# Maximum atomic spin moment and degree of spin polarisation near the Fermi level across a set of crystals that contain tin

For 7 crystals that contain tin, the table gives the maximum atomic spin moment and degree of spin polarisation near the Fermi level obtained from r2SCAN calculations in VASP 6.6.1. All calculations start from structures previously relaxed with PBE. The mean atomic mass is not a calculated result but follows from the formula.

| crystal | structure | max. spin moment of an atom (μB) | degree of spin polarisation (%) | mean atomic mass (u) |
|---|---|---|---|---|
| VSnPbC | P3m1 | 2.1 | 1 | 97.22 |
| MnSn2 | I4/mcm | 3.1 | 17 | 97.45 |
| CoNiCuSn | P2_1/m | 1.7 | 31 | 74.97 |
| MnAlPtSn | F-43m | 4.0 | 64 | 98.93 |
| PrLuSn6 | P4/mmm | 2.2 | 36 | 128.52 |
| In2CuSnO6 | P-6m2 | 0.7 | 54 | 50.79 |
| Mn5NiGeSn | Amm2 | 3.3 | 34 | 65.59 |

At 64 %, the degree of spin polarisation near the Fermi level of MnAlPtSn is the highest in the set. That of VSnPbC, 1 %, is the lowest. The maximum atomic spin moment gives no clear indication of the degree of spin polarisation near the Fermi level here.